Calculated minimum direct gaps for crystals of space group P3m1

The following table contains calculated values: the minimum direct gaps of 19 crystals of space group P3m1, obtained with G0W0@LDA in ABINIT. The calculations use structures that had previously been relaxed with PBEsol. Unlike the other columns, the mean atomic mass is not calculated but taken from the formula.

| crystal | minimum direct gap (eV) | mean atomic mass (u) |
|---|---|---|
| ScAlN2 | 4.518 | 25 |
| MgZnO2 | 3.867 | 30 |
| AlGa2N3 | 3.681 | 35 |
| ScGaN2 | 3.305 | 36 |
| BaHfS3 | 2.713 | 82 |
| ScCuS2 | 2.646 | 43 |
| Al2AsP | 2.437 | 40 |
| ScBiO3 | 2.265 | 60 |
| B3SbAsP | 2.038 | 43 |
| AlGaInN3 | 1.813 | 42 |
| Ga2InP3 | 1.665 | 58 |
| ZnCdTe2 | 1.427 | 108 |
| Ge2PbC3 | 1.295 | 65 |
| GaInP2 | 1.269 | 62 |
| GaAlAs2 | 1.252 | 62 |
| BaGaSiH | 1.250 | 59 |
| Al2InAs3 | 1.175 | 66 |
| Al3SbAs2 | 1.174 | 59 |
| MgHgTe2 | 0.677 | 120 |

In general, a higher mean atomic mass goes together with a smaller minimum direct gap. BaHfS3 and BaGaSiH form an exception: with mean atomic mass values of 82 u and 59 u, the minimum direct gap of BaHfS3 (2.713 eV) is larger than that of BaGaSiH (1.250 eV). The minimum direct gap ranges from 0.677 eV for MgHgTe2 to 4.518 eV for ScAlN2.